Minimum direct gap, mean nearest-neighbour distance and density of crystals that contain aluminium

The minimum direct gap, mean nearest-neighbour distance and density given here for 9 crystals that contain aluminium were obtained by calculation, with LDA as the method and Quantum ESPRESSO as the code.

| crystal | structure | minimum direct gap (eV) | mean nearest-neighbour distance (Å) | density (g/cm³) |
|---|---|---|---|---|
| LaAlPbO4 | I4mm | 2.4 | 2.07 | 8.320 |
| CaLaAlO4 | I4mm | 3.3 | 2.03 | 5.505 |
| AlInAs2 | R3m | 0.5 | 2.48 | 4.887 |
| AlTlF4 | P4/mmm | 4.2 | 1.96 | 6.387 |
| AlB5N6 | Cm | 5.5 | 1.57 | 3.534 |
| Al2BiSb | P-4m2 | 0.6 | 2.67 | 5.381 |
| Al2GaAs3 | P3m1 | 1.1 | 2.43 | 4.331 |
| La5AlO9 | P3m1 | 2.9 | 2.28 | 6.580 |
| Al2BAs3 | I-4m2 | 0.8 | 2.28 | 4.175 |

The largest minimum direct gap in this set belongs to AlB5N6 (5.5 eV), and the smallest minimum direct gap belongs to AlInAs2 (0.5 eV). In general, a larger mean nearest-neighbour distance goes along with a smaller minimum direct gap in these crystals, with some exceptions.

The comparison between Al2BiSb and AlInAs2 departs from this pattern, since Al2BiSb has the larger mean nearest-neighbour distance, 2.67 Å against 2.48 Å, while its minimum direct gap is larger, 0.6 eV against 0.5 eV. A mean minimum direct gap of 0.8 eV is found for the 3 crystals that contain arsenic, and one of 3.1 eV for the remaining crystals.